Below are the elastic constant C12 and estimated Vickers hardness of 9 crystals that contain germanium. The values are results of PET-MAD-S 1.6 calculations carried out with UPET.

| crystal | C12 (GPa) | estimated Vickers hardness (GPa) |
|---|---|---|
| Ge4C (I-4m2) | 41 | 9 |
| SiGe (P-6m2) | 50 | 7 |
| SiGe (wurtzite) | 53 | 7 |
| Si11Ge (P3m1) | 54 | 8 |
| Si2GeSnC2 (I-4m2) | 58 | 13 |
| Ge3Sn3N8 (R3) | 93 | 10 |
| Ge2SnN4 (R3m) | 128 | 19 |
| Ge2SnN4 (I-42d) | 139 | 12 |
| Ge5SnN8 (I-4) | 153 | 14 |

The mean estimated Vickers hardness is 14 GPa for the 5 crystals that contain tin and 8 GPa for all other crystals in the table. For most crystals in the table, a higher elastic constant C12 corresponds to a higher estimated Vickers hardness. This does not hold for SiGe (wurtzite) and Ge4C: SiGe (wurtzite) has the higher elastic constant C12 of the two, 53 GPa compared with 41 GPa, while its estimated Vickers hardness of 7 GPa is lower than the 9 GPa of Ge4C.